Each row of the table is one of 8 crystals of space group Cm. The columns give the effective electron mass, formation energy and band gap. These are results of PBEsol calculations in VASP.

```
crystal	electron mass (mₑ)	formation energy (eV/atom)	band gap (eV)
NaLaZrHfO6	1.06	-3.327	3.9
Si3SnC4	0.36	0.090	1.9
Sc2AlBiO6	1.06	-2.788	1.8
Cs6ZnSnSe6	0.39	-1.027	1.5
Al4In2As5P	0.10	-0.351	1.2
MgZnGe2O4	0.64	-1.518	1.2
Cd5Se2S3	0.08	-0.592	0.7
Na4TiZn2SnSe6S2	0.25	-0.832	0.6
```

Averaged over the 3 crystals that contain oxygen, the effective electron mass is 0.92 mₑ. Averaged over the others, it is 0.24 mₑ. Compare the effective electron mass with the formation energy. Where the effective electron mass is larger, the formation energy tends to be lower. The tendency does not hold for Si3SnC4 and Cd5Se2S3. The effective electron mass of Si3SnC4 is 0.36 mₑ, that of Cd5Se2S3 is 0.08 mₑ. The formation energy of Si3SnC4 is 0.090 eV/atom, that of Cd5Se2S3 is −0.592 eV/atom, so it is higher for Si3SnC4.

Expect the band gaps from PBEsol to be smaller than measured ones, as is usual.